We calculated the band gaps of 14 crystals of four elements with PBEsol, using ABINIT, and list them in the table. All structures had been relaxed with LDA before the properties were calculated with a different method. The column with the mean atomic mass comes from the formula of each crystal, not from the calculations.

| crystal | band gap (eV) | mean atomic mass (u) |
|---|---|---|
| CdHgSeS (R3m) | 0.00 | 106 |
| AlGaIn2As4 (Pmm2) | 0.36 | 78 |
| Al2Ga3As2P3 (R3m) | 1.15 | 51 |
| AlGa2InS6 (R3) | 1.07 | 47 |
| AlPb2BiO6 (P4/mmm) | 0.00 | 75 |
| Cs2LiSbBr6 (P4/mmm) | 0.00 | 87 |
| Ba4Zr3TaO12 (Im-3m) | 0.00 | 60 |
| SiGeSn2O8 (C2/m) | 1.67 | 39 |
| BaSrZr2O6 (Fm-3m) | 3.25 | 50 |
| Mg2SiGeO6 (R3) | 4.93 | 25 |
| Al2Ga3Sb3As2 (R3m) | 0.00 | 78 |
| Ba2ZrTiO6 (P4/mmm) | 1.87 | 51 |
| BaSrPt2As2 (P-3m1) | 0.00 | 127 |
| AlGaIn2P4 (Pmm2) | 1.40 | 56 |

Averaged over the 6 crystals that contain oxygen, the band gap comes to 1.95 eV. For the remaining crystals the mean is 0.50 eV. On the whole, the mean atomic mass is lower where the band gap is larger, although the rule is not strict. Not every pair fits, however. Compared with Ba4Zr3TaO12, AlGaIn2As4 has the larger band gap, 0.36 eV against 0.00 eV, and still its mean atomic mass of 78 u is higher than the 60 u of Ba4Zr3TaO12. It is worth keeping in mind that PBEsol tends to give band gaps smaller than those found in measurements.